## Crystals that contain rhodium: calculated volume per atom and density of states near the Fermi level

Using VASP 6.6.1 at the PBE level, we calculated the volume per atom and density of states near the Fermi level of 11 crystals that contain rhodium. The results are tabulated below.

| crystal | volume per atom (Å³) | DOS within 0.2 eV of the Fermi level (states/eV per atom) |
|---|---|---|
| Co3Rh (Cu3Au type) | 11.9 | 1.340 |
| TiAlRh2 (P4/mmm) | 14.3 | 0.844 |
| Rh6WMo (P-6m2) | 14.3 | 0.819 |
| YRh2ReSi2 (Cmmm) | 16.4 | 0.693 |
| BaRh2P2 (I4/mmm) | 20.0 | 0.691 |
| Li2ScVRh4 (R-3m) | 13.9 | 0.604 |
| AuRhPb4 (I422) | 24.8 | 0.542 |
| Hf2Zn3Rh3 (P4mm) | 16.0 | 0.456 |
| Al3NiRhIr (P4mm) | 13.1 | 0.438 |
| LiGa2Rh (Heusler) | 14.1 | 0.412 |
| RhSi (P2_1/c) | 13.4 | 0.094 |

The density of states near the Fermi level ranges from 0.094 states/eV per atom for RhSi to 1.340 states/eV per atom for Co3Rh. No clear trend links the volume per atom to the density of states near the Fermi level across this set.

These results say nothing about whether every crystal listed can actually be made. Some are known only as calculated structures.